For 10 point defects in crystals that contain sulfur, the distance to the site's neighbours and change in volume per atom were calculated at the PBE+D3(BJ) level using VASP 6.6.1. The results are collected in the following table.

| crystal | crystal structure | defect | mean distance to neighbours (Å) | change in volume (%) |
|---|---|---|---|---|
| HfSnS4 | P3m1 | 25% P | 2.688 | -1.7 |
| ZrHf2Se2S4 | C2/m | 16.7% As | 2.675 | -1.6 |
| Mo2SeS3 | Pmn2_1 | N-doped, cell of 24 atoms | 2.008 | -1.4 |
| CuBiSCl2 | Cmcm | 16.7% Zr | 2.683 | -1.0 |
| SnSeS | P-3m1 | 12.5% Ta | 2.550 | -0.1 |
| ZrMoS4 | P-6m2 | 25% As | 2.876 | -0.1 |
| WMoSeS3 | P3m1 | 16.7% Cl | 2.582 | 1.1 |
| VMoTe2S2 | P-6m2 | 25% As | 2.545 | 1.1 |
| BaAg2S2 | C2/m | 25% As, −3% biaxial strain in the (10-10) plane | 2.600 | 1.5 |
| W2SeS3 | Pmm2 | Bi-doped, cell of 24 atoms | 2.874 | 2.7 |

At one end of the change in volume per atom range stands Bi-doped W2SeS3 with 2.7 %. At the other end stands HfSnS4 with 25% P with -1.7 %. Knowing the distance to the site's neighbours of a crystal in this table says little about its change in volume per atom. With distance to the site's neighbours values of 2.876 Å and 2.874 Å, ZrMoS4 with 25% As and Bi-doped W2SeS3 are almost equal in this respect. Their changes in volume per atom, -0.1 % and 2.7 %, differ clearly.